### Table of band gaps: crystals of space group P1

Using VASP, the band gaps of 15 crystals of space group P1 were calculated with PBE. The results are set out in the table below. The geometries were not relaxed with the method used here but beforehand with PBEsol. The mean atomic mass needs no calculation of this kind, since it follows from the formula alone.

| crystal | mean atomic mass (u) | band gap (eV) |
|---|---|---|
| ScAlGa2O6 | 30.7 | 3.1 |
| ScAl4GaIn2O12 | 32.2 | 3.2 |
| ScInSiGeO7 | 33.9 | 3.4 |
| TaNbV2O10 | 38.3 | 1.7 |
| SiGeSn2O8 | 38.8 | 2.6 |
| ZrHf2Si3N8 | 46.0 | 2.7 |
| SiSeS | 46.4 | 2.6 |
| Al2Ga3InAs2N4 | 48.7 | 1.3 |
| MnIrB2P2 | 55.1 | 0.0 |
| ZrHf2Ge3N8 | 55.6 | 2.3 |
| Al2Ga3InAs4P2 | 61.6 | 1.1 |
| ZrHf2Sn3N8 | 65.5 | 1.2 |
| AlGaIn4As4P2 | 76.5 | 0.4 |
| In8SbAs4PN2 | 87.4 | 0.0 |
| PdPt3Si2Ge2 | 111.6 | 0.0 |

In the series ZrHf2Si3N8 2.7 eV, ZrHf2Ge3N8 2.3 eV, ZrHf2Sn3N8 1.2 eV, only one element changes, moving down its group, and the band gap falls at each step. Crystals with a larger band gap mostly have a lower mean atomic mass. An exception is ZrHf2Sn3N8: its band gap is larger than that of MnIrB2P2 (1.2 eV against 0.0 eV), yet its mean atomic mass is higher (65.5 u against 55.1 u).

Band gaps calculated with PBE are usually smaller than measured ones.